For 6 crystals that contain nitrogen, the table gives the density, bulk modulus, Poisson's ratio and longitudinal speed of sound as calculated with PBE. The calculations were run in GPAW.

```
crystal,structure,density (g/cm³),bulk modulus (GPa),Poisson's ratio,longitudinal speed of sound (km/s)
ScGaN2,P3m1,4.445,151.18,0.33,7.183
YN,zinc blende,4.676,112.94,0.37,5.793
TiN,rock salt,5.348,280.09,0.23,9.941
ScGaInN3,P3m1,6.590,191.36,0.26,7.116
NbN,I4_1md,8.163,308.64,0.20,8.733
NbN,rock salt,8.280,311.31,0.32,7.638
```

The highest density in the table belongs to NbN (rock salt) (8.280 g/cm³), and the lowest to ScGaN2 (4.445 g/cm³). As a general tendency, the density and the bulk modulus rise together: crystals whose density is higher usually have a higher bulk modulus. ScGaN2 and YN are one counterexample. The density of YN (4.676 g/cm³) is higher than that of ScGaN2 (4.445 g/cm³), but the bulk modulus of YN (112.94 GPa) is lower than that of ScGaN2 (151.18 GPa).